Crystals that contain arsenic, with calculated volume per atom and density

Using the unnamed code and PBEsol+D4, the volume per atom and density were calculated for 6 crystals that contain arsenic. The results are tabulated below. The mean atomic mass requires no calculation beyond the chemical formula of each crystal.

\begin{tabular}{lrrrr}
\hline
crystal & structure & mean atomic mass (u) & volume per atom (Å³) & density (g/cm³) \\
\hline
BAs & zinc blende & 42.87 & 13.3 & 5.35 \\
NbAs & I4\_1md & 83.91 & 16.9 & 8.23 \\
As2Se & I4\_1/amd & 76.27 & 20.5 & 6.19 \\
ScAs & rock salt & 59.94 & 19.4 & 5.12 \\
InAs & zinc blende & 94.87 & 27.7 & 5.69 \\
SbAs & R3m & 98.34 & 24.2 & 6.75 \\
\hline
\end{tabular}

Crystals with a higher mean atomic mass tend to have a higher density as well, although the trend is not without exceptions. A case that does not fit is the comparison of ScAs (mean atomic mass 59.94 u, density 5.12 g/cm³) with BAs (mean atomic mass 42.87 u, density 5.35 g/cm³), where the higher mean atomic mass is accompanied by a lower density.

The atoms of ScAs occupy more space than those of BAs (19.4 Å³ against 13.3 Å³ per atom). This outweighs their greater mass and makes ScAs the less dense crystal, since density is the mean atomic mass divided by the volume per atom. The highest density in the table belongs to NbAs (8.23 g/cm³), and the lowest to ScAs (5.12 g/cm³).